This memo collects calculated band gaps for 6 crystals of space group R-3m that contain bismuth. The calculations were run with WC in GPAW 26.7.0. Structural relaxation was done in advance with PBE, and these calculations start from the relaxed structures. The mean atomic mass is taken from the formula of each crystal and was not calculated.

```
crystal     mean atomic mass (u)  band gap (eV)
NaLiBi2F12                 42.24            2.6
KBiTe2                    125.82            1.0
AlInBi2                   139.94            0.0
TlBiTe2                   167.14            0.3
PbBi                      208.09            0.0
Bi                        208.98            0.0
```

The mean atomic mass and the band gap mostly move in opposite directions. A crystal with a higher mean atomic mass usually has a smaller band gap. Comparing TlBiTe2 with AlInBi2 shows an exception. The mean atomic mass of TlBiTe2 is higher (167.14 u against 139.94 u), while its band gap is larger (0.3 eV against 0.0 eV).